Comparing maximum gap near the Fermi level and outward shift of the neighbours across mercury vacancies

The maximum gap near the Fermi level and outward shift of the neighbours shown below were not measured but calculated, with r2SCAN in VASP 6.6.1, for 9 mercury vacancies.

```
crystal      crystal structure                                      defect  max. gap near the Fermi level (eV)  mean outward shift of neighbours (Å)
Cd2HgTe3                 I-4m2                Hg vacancy, cell of 29 atoms                                0.81                                -0.251
ZnHgTeS                   P3m1                Hg vacancy, cell of 35 atoms                                0.45                                -0.137
ZnHgS2                    P3m1                Hg vacancy, cell of 35 atoms                                1.09                                -0.232
MgCdHgTe3                 Imm2                Hg vacancy, cell of 29 atoms                                1.24                                -0.248
Cd3HgSeS3                 P3m1                Hg vacancy, cell of 31 atoms                                1.11                                -0.145
HgPbS2                     R3m                Hg vacancy, cell of 27 atoms                                1.50                                 0.076
Cd3Hg3Se4S2               P3m1  Hg vacancy (site 2 of 3), cell of 35 atoms                                0.24                                -0.237
CdHgS2                   P-4m2                Hg vacancy, cell of 31 atoms                                0.88                                -0.152
TiHg4GeSe8                  C2  Hg vacancy (site 2 of 3), cell of 27 atoms                                0.92                                -0.303
```

Sorting the table by outward shift of the neighbours leaves the values of maximum gap near the Fermi level in no recognisable order, so the two appear unrelated in this set. If we sort the table by outward shift of the neighbours, the Hg vacancy in HgPbS2 comes out on top with 0.076 Å, and the Hg vacancy in TiHg4GeSe8 sits at the bottom with -0.303 Å. The mean outward shift of the neighbours is -0.138 Å for the 6 crystals that contain sulfur and -0.267 Å for the crystals that remain.